## Change in volume per atom, distance to the site's neighbours and density of states near the Fermi level of point defects in crystals that contain lead

For this exercise we take 13 point defects in crystals that contain lead and tabulate their change in volume per atom, distance to the site's neighbours and density of states near the Fermi level, values that were calculated with PBEsol using Quantum ESPRESSO 7.5.

| crystal | crystal structure | defect | change in volume (%) | mean distance to neighbours (Å) | DOS within 0.4 eV of the Fermi level (states/eV per atom) |
|---|---|---|---|---|---|
| TiNbPb2O6 | P4/mmm | 16.7% N | 2.926 | 2.074 | 0.001 |
| MgGePb2N4 | I-4 | In-doped, cell of 32 atoms | 1.798 | 2.153 | 0.229 |
| Na2CdPb | F-43m | Sn-doped, cell of 32 atoms | 1.718 | 3.272 | 0.278 |
| GePb2C | R3m | 25% N | 0.690 | 2.391 | 0.333 |
| Si3Pb | R3m | 16.7% As | 2.753 | 2.646 | 0.387 |
| Ga4SiPb | R3m | 25% Sn | 6.362 | 3.137 | 0.462 |
| Pt2SnPb7 | Cm | 14.3% Sb | -1.080 | 3.412 | 0.499 |
| Ba5Al5Pb | P-6m2 | In-doped, cell of 33 atoms | 0.676 | 2.826 | 0.503 |
| Rh3Pb2Se2 | R-3m | As-doped, cell of 28 atoms | -1.235 | 2.649 | 0.508 |
| Zr5Pb3 | P6_3/mcm | 5% Hf | -0.127 | 2.975 | 0.709 |
| Zr4AlPb | P-6m2 | Hf-doped, cell of 36 atoms | -0.121 | 3.081 | 0.769 |
| Zr3Hf2Pb | P-6m2 | 16.7% Ti | -1.951 | 3.088 | 0.944 |
| Ti3Pb | P6_3/mmc | 25% Mg, +1.2% biaxial strain in the (0001) plane | -0.238 | 2.957 | 1.248 |

There is a general tendency for the change in volume per atom to be smaller in crystals whose density of states near the Fermi level is higher, even if not every pair follows it. A case that runs against it is Ga4SiPb with 25% Sn, whose density of states near the Fermi level of 0.462 states/eV per atom exceeds the 0.229 states/eV per atom of In-doped MgGePb2N4, while its change in volume per atom of 6.362 % is larger than the value for In-doped MgGePb2N4, 1.798 %. Once more the tendency fails for Hf-doped Zr4AlPb and Pt2SnPb7 with 14.3% Sb. Of the two, Hf-doped Zr4AlPb shows the higher density of states near the Fermi level, 0.769 states/eV per atom against 0.499 states/eV per atom, but Hf-doped Zr4AlPb's change in volume per atom of -0.121 % is larger than the value of -1.080 % obtained for Pt2SnPb7 with 14.3% Sb. The density of states near the Fermi level ranges from 0.001 states/eV per atom for TiNbPb2O6 with 16.7% N up to 1.248 states/eV per atom for Ti3Pb with 25% Mg. If we split the table, the 3 crystals that contain zirconium come to a mean density of states near the Fermi level of 0.807 states/eV per atom, and the remaining ones to 0.445 states/eV per atom.